Calculated minimum optical phonon frequency, maximum zone-centre phonon frequency without LO shift and density for crystals of space group P-43m

11 crystals of space group P-43m with their minimum optical phonon frequency, maximum zone-centre phonon frequency without LO shift and density, calculated with PET-MAD-S 1.6 in UPET.

\begin{tabular}{lrrr}
\hline
crystal & min. optical phonon at Γ (cm⁻¹) & max. phonon at Γ, no LO shift (cm⁻¹) & density (g/cm³) \\
\hline
B4PN3 & 509.69 & 1163.40 & 3.25 \\
Si5C3 & 275.06 & 708.67 & 2.94 \\
Si3As4 & 97.82 & 433.97 & 4.16 \\
Al3InAs4 & 73.45 & 360.95 & 4.25 \\
Ga3InAs4 & 66.47 & 245.71 & 5.35 \\
VHgPb3P4 & 40.73 & 373.32 & 6.73 \\
Al3SbAs4 & 29.47 & 332.12 & 4.12 \\
Cd3HgSe4 & 24.21 & 176.30 & 6.09 \\
CdHg3Se4 & 12.68 & 172.07 & 7.23 \\
Au4PF & -25.77 & 444.04 & 10.33 \\
Au4AsF & -26.15 & 344.07 & 10.19 \\
\hline
\end{tabular}

- Where density is higher, minimum optical phonon frequency is mostly lower.
- Al3InAs4 and Al3SbAs4 go against this. Al3InAs4 has the higher density (4.25 g/cm³ against 4.12 g/cm³) but a higher minimum optical phonon frequency (73.45 cm⁻¹ against 29.47 cm⁻¹).
- Density ranges from 2.94 g/cm³ for Si5C3 to 10.33 g/cm³ for Au4PF.

Any negative frequency in the table represents an imaginary phonon mode, meaning that the structure cannot be stable in this form.